Calculations with PBEsol, carried out in the unnamed code, provide the shortest interatomic distance and band gap of the 7 crystals that contain sulfur listed below. The mean atomic mass is included for reference. It is determined by the formula, not by the calculations.

```
crystal,structure,mean atomic mass (u),shortest distance (Å),band gap (eV)
Rh2S3,tetradymite,60.40,2.25,0.0
Ag2S,Cmcm,82.60,2.39,0.9
GeS,GeS type,52.34,2.44,0.6
HgS,zinc blende,116.33,2.54,0.0
Y2S3,tetradymite,54.80,2.58,1.9
La2S3,P-3m1,74.80,2.78,2.1
Cs3AuS,Pm-3m,125.55,3.27,1.0
```

In general, crystals with a larger band gap also have a larger shortest interatomic distance, although the relation is not strict. One exception is Ag2S, compared with HgS. Although the band gap of Ag2S is larger (0.9 eV against 0.0 eV), its shortest interatomic distance (2.39 Å) is smaller than that of HgS (2.54 Å).